## Table of distance to the site's neighbours, change in volume per atom, substitution energy and density of states near the Fermi level for aluminium-doped crystals

Below are 14 aluminium-doped crystals. We calculated their distance to the site's neighbours, change in volume per atom, substitution energy and density of states near the Fermi level with PBEsol, using the unnamed code.

```
crystal      crystal structure                      defect  mean distance to neighbours (Å)  change in volume (%)  substitution energy (eV)  DOS within 0.4 eV of the Fermi level (states/eV per atom)
Si5Ge4C                    R3m  Al-doped, cell of 30 atoms                           2.4094                  0.51                       0.5                                                       0.13
W3Si5Ge                   Fmm2  Al-doped, cell of 27 atoms                           2.6509                  0.56                       0.2                                                       0.18
PdSi                      Pnma  Al-doped, cell of 32 atoms                           2.6039                  0.26                      -0.6                                                       0.26
ZrTiSi4                   Amm2  Al-doped, cell of 30 atoms                           2.7444                  0.45                       0.1                                                       0.27
Co3NiSi8                  C2/m  Al-doped, cell of 36 atoms                           2.3719                  0.64                       0.2                                                       0.29
Ni2Pd2SiGe3                 Pm  Al-doped, cell of 32 atoms                           2.5728                  0.26                      -0.3                                                       0.32
Re3MoTe4S4                 R3m  Al-doped, cell of 48 atoms                           2.3841                  1.44                       1.4                                                       0.33
Ir5Sn7                    I4mm  Al-doped, cell of 36 atoms                           2.9224                 -0.87                      -0.4                                                       0.40
Pt2Bi3Sb                   R-3  Al-doped, cell of 24 atoms                           2.6835                 -0.93                       0.6                                                       0.41
InTe                 rock salt  Al-doped, cell of 32 atoms                           2.9157                 -0.86                       0.2                                                       0.43
MgGa3Ni4                  R-3m  Al-doped, cell of 32 atoms                           2.4637                 -0.12                      -0.5                                                       0.48
FeCoNiPt                  Pmmm  Al-doped, cell of 32 atoms                           2.6026                  0.61                      -1.5                                                       0.81
Fe2CoPd                 P4/mmm  Al-doped, cell of 32 atoms                           2.6413                  0.31                      -1.5                                                       0.81
Fe2B                    I4/mcm  Al-doped, cell of 24 atoms                           2.2588                  4.94                       2.4                                                       0.87
```

Compare the distance to the site's neighbours and change in volume per atom columns. Mostly, where the distance to the site's neighbours is larger, the change in volume per atom is smaller. The trend is not strict. For Al-doped W3Si5Ge the distance to the site's neighbours is 2.6509 Å, for Al-doped MgGa3Ni4 it is 2.4637 Å. So Al-doped W3Si5Ge has the larger distance to the site's neighbours. But the change in volume per atom of Al-doped W3Si5Ge (0.56 %) is larger than that of Al-doped MgGa3Ni4 (-0.12 %). Al-doped ZrTiSi4 and Al-doped PdSi are also an exception. Al-doped ZrTiSi4 has the larger distance to the site's neighbours (2.7444 Å against 2.6039 Å). But its change in volume per atom is larger: 0.45 % against 0.26 %. Al-doped Pt2Bi3Sb has the smallest change in volume per atom of all entries. Al-doped Fe2B has the largest change in volume per atom. Defect energies here refer to the pure elements as the source and sink of atoms. The defects are neutral.